Crystals that contain zirconium: density and mean nearest-neighbour distance

The following table presents calculated values of the density and mean nearest-neighbour distance for 10 crystals that contain zirconium. The calculations were performed in MACE 0.3.16 with MACE-MPA-0. Unlike the other columns, the mean atomic mass is not calculated but is determined by the formula alone.

```json
[
  {"crystal": "SrZrFe4 (F-43m)", "density (g/cm³)": 6.83, "mean atomic mass (u)": 67.0, "mean nearest-neighbour distance (Å)": 2.72},
  {"crystal": "ZrAlNi2 (Heusler)", "density (g/cm³)": 6.80, "mean atomic mass (u)": 58.9, "mean nearest-neighbour distance (Å)": 2.65},
  {"crystal": "Zr3HfS8 (P1)", "density (g/cm³)": 4.82, "mean atomic mass (u)": 59.1, "mean nearest-neighbour distance (Å)": 2.58},
  {"crystal": "ZrTiS4 (R-3m)", "density (g/cm³)": 4.27, "mean atomic mass (u)": 44.6, "mean nearest-neighbour distance (Å)": 2.53},
  {"crystal": "ZrTa2NbSi8 (Amm2)", "density (g/cm³)": 7.01, "mean atomic mass (u)": 64.2, "mean nearest-neighbour distance (Å)": 2.53},
  {"crystal": "ZrO (P-62m)", "density (g/cm³)": 6.77, "mean atomic mass (u)": 53.6, "mean nearest-neighbour distance (Å)": 2.28},
  {"crystal": "Zr2CrMo5N8 (P2/m)", "density (g/cm³)": 8.18, "mean atomic mass (u)": 51.6, "mean nearest-neighbour distance (Å)": 2.16},
  {"crystal": "Zr2HfGeO8 (P2/m)", "density (g/cm³)": 7.14, "mean atomic mass (u)": 46.8, "mean nearest-neighbour distance (Å)": 2.10},
  {"crystal": "ZrHfTi2O8 (Amm2)", "density (g/cm³)": 6.26, "mean atomic mass (u)": 41.1, "mean nearest-neighbour distance (Å)": 1.99},
  {"crystal": "ZrHfSiO6 (P222_1)", "density (g/cm³)": 3.43, "mean atomic mass (u)": 43.8, "mean nearest-neighbour distance (Å)": 1.78}
]
```

In most cases, a larger mean nearest-neighbour distance is accompanied by a higher mean atomic mass. The tendency does not hold for ZrAlNi2 and ZrTa2NbSi8. The mean nearest-neighbour distance is 2.65 Å for ZrAlNi2 and 2.53 Å for ZrTa2NbSi8, but the mean atomic mass of ZrAlNi2, 58.9 u, is lower than the 64.2 u of ZrTa2NbSi8. The mean nearest-neighbour distance ranges from 1.78 Å for ZrHfSiO6 to 2.72 Å for SrZrFe4.